## Results for point defects in crystals that contain nitrogen: distance to the site's neighbours and substitution energy

I computed the distance to the site's neighbours and substitution energy for 12 point defects in crystals that contain nitrogen with SevenNet-l3i5, using SevenNet, and collect the results in the following table.

```
crystal   crystal structure                      defect  mean distance to neighbours (Å)  substitution energy (eV)
InN                wurtzite  As-doped, cell of 48 atoms                             1.91                     0.977
AlN                P6_3/mmc   C-doped, cell of 48 atoms                             1.96                     3.383
Al2InN3                P3m1  Ga-doped, cell of 36 atoms                             2.01                     1.748
Si3Ge3N8               P31c  Sb-doped, cell of 28 atoms                             2.02                     2.603
Al5GaN6                  R3  Mg-doped, cell of 48 atoms                             2.05                     2.639
TiMoN2             P6_3/mmc  Mn-doped, cell of 32 atoms                             2.11                     2.356
Si3Sn3N8                P-6  In-doped, cell of 28 atoms                             2.11                     3.795
TaMo3N4               P-3m1  Cr-doped, cell of 32 atoms                             2.15                    −0.216
ScTiN2                 Pmmn  Mg-doped, cell of 32 atoms                             2.21                     1.719
Zr4Hf3N7               C2/m   C-doped, cell of 28 atoms                             2.27                     1.241
HfNbCN                  R3m  Zr-doped, cell of 28 atoms                             2.29                    −1.134
ZrHfN2                P-6m2  Na-doped, cell of 36 atoms                             2.36                     3.281
```

I looked for a connection between the distance to the site's neighbours and the substitution energy but see none that is clear. The substitution energy is highest for In-doped Si3Sn3N8, with 3.795 eV, and lowest for Zr-doped HfNbCN, with −1.134 eV. I treat the defects as neutral and take the pure elements as the source and sink of exchanged atoms.